Results for crystals of three elements: volume per atom and density

Calculations with r2SCAN in VASP gave the volume per atom and density of 11 crystals of three elements. These values are collected in the table. The column of mean atomic mass is not output of the calculations. It is taken from the formula.

```
crystal      structure  mean atomic mass (u)  volume per atom (Å³)  density (g/cm³)
AlTlAs2         P4/mmm                 95.30                  22.5             7.04
MnPdSb    half-Heusler                 94.37                  19.9             7.86
LuGa5Co         P4/mmm                 83.22                  16.4             8.44
Zr3Hf5N8          P2/m                 79.89                  11.7            11.33
Ta2Nb3N5          R-3m                 71.07                  10.7            11.01
MgSnP2             R3m                 51.24                  25.0             3.40
TiWO5               Pm                 44.53                  12.0             6.18
Al2TeO2         I4/mmm                 42.71                  13.8             5.14
AlGaS2          I4/mcm                 40.21                  21.1             3.17
CoSnF6           Fm-3m                 36.45                  15.8             3.83
NaLiS2        P6_3/mmc                 23.51                  19.4             2.02
```

For Zr3Hf5N8, the density is 11.33 g/cm³. No other crystal here reaches that. At the other end stands NaLiS2, with 2.02 g/cm³. In most pairs of crystals, the one with the higher mean atomic mass also has the higher density.

Check AlTlAs2 and Zr3Hf5N8 for yourself. AlTlAs2 has the higher mean atomic mass (95.30 u, against 79.89 u for Zr3Hf5N8), yet its density (7.04 g/cm³) is lower than that of Zr3Hf5N8 (11.33 g/cm³). The heavier atoms belong to AlTlAs2. So does the lower density. More room per atom explains this: 22.5 Å³ for AlTlAs2, 11.7 Å³ for Zr3Hf5N8. Density equals mean atomic mass over volume per atom. The tendency fails for MnPdSb and Ta2Nb3N5 too. With 94.37 u against 71.07 u, MnPdSb has the higher mean atomic mass. Its density, 7.86 g/cm³, is lower than the 11.01 g/cm³ found for Ta2Nb3N5. Density is mean atomic mass divided by volume per atom. MnPdSb has the higher mean atomic mass. Its volume per atom is also larger, 19.9 Å³ against 10.7 Å³ for Ta2Nb3N5. The volume difference is large enough to make MnPdSb the less dense crystal.